Below are the band gap and effective hole mass for 6 crystals of four elements. All values were calculated with LDA using PySCF. Before these calculations, the structures had been relaxed with another method, r2SCAN+D3(BJ).

```
crystal    structure  band gap (eV)  hole mass (mₑ)
WMoTe2Se2      P-6m2            0.4             0.5
WMoSeS3         P3m1            0.8             0.7
Mo2TeSe2S         Pm            0.6             1.0
W2Mo2Se7S         Pm            0.8             0.9
WMoSe2S2          Cm            0.8             0.8
WMoTeS3           Cm            0.6             1.0
```

For these crystals, the effective hole mass does not follow the band gap in any clear way.